### Density and mean nearest-neighbour distance computed for crystals that contain thorium

Below you will find 10 crystals that contain thorium, each with its density and mean nearest-neighbour distance as calculated in VASP with r2SCAN+rVV10.

| crystal | structure | density (g/cm³) | mean nearest-neighbour distance (Å) |
|---|---|---|---|
| Th3Sc | Cu3Au type | 10.12 | 3.5029 |
| ThSc | P4/mmm | 8.14 | 3.3867 |
| ThSc3 | Cu3Au type | 5.78 | 3.3397 |
| ThPdSn | half-Heusler | 9.83 | 2.9273 |
| ThAl | Cmcm | 8.07 | 2.9035 |
| ThS | rock salt | 9.42 | 2.8548 |
| ThAl2 | P6/mmm | 6.80 | 2.7857 |
| ThOs2Ge2 | I4/mmm | 13.77 | 2.6212 |
| ThRu2Ge2 | I4/mmm | 10.63 | 2.6067 |
| ThB12 | Fm-3m | 5.49 | 1.8292 |

The density is highest for ThOs2Ge2 (13.77 g/cm³) and lowest for ThB12 (5.49 g/cm³). In this table the mean nearest-neighbour distance and the density show no clear relation to each other.